The Fermi velocity and maximum zone-centre phonon frequency without LO shift given here for 11 crystals that contain copper are calculated values (PBE+D3(BJ), VASP).

```
crystal          mean Fermi velocity (×10⁵ m/s)  max. phonon at Γ, no LO shift (cm⁻¹)
GaCuO2 (P4mm)                             5.218                                 518.0
MgCuO2 (P4/mmm)                           6.403                                 716.5
CuBi2 (I4/mmm)                            8.767                                 108.2
CuS (P4/nmm)                              3.484                                 306.4
CuSnO2 (I4mm)                             3.029                                 493.1
In2Cu (I4/mmm)                           12.398                                 129.7
Ga2Cu (P4/mmm)                           10.679                                 248.1
CuSn2 (I4/mmm)                           10.173                                 134.0
AlCuO2 (P4/mmm)                           1.790                                 828.3
Al2Cu (I4/mmm)                           11.361                                 297.2
GaCuS2 (P4/mmm)                           6.972                                 322.5
```

The maximum zone-centre phonon frequency without LO shift ranges from 108.2 cm⁻¹ for CuBi2 to 828.3 cm⁻¹ for AlCuO2. For most pairs of crystals in the table, the one with the higher Fermi velocity has the lower maximum zone-centre phonon frequency without LO shift. Compared with CuBi2, Al2Cu has a higher Fermi velocity (11.361 ×10⁵ m/s against 8.767 ×10⁵ m/s) and nevertheless a higher maximum zone-centre phonon frequency without LO shift (297.2 cm⁻¹ against 108.2 cm⁻¹).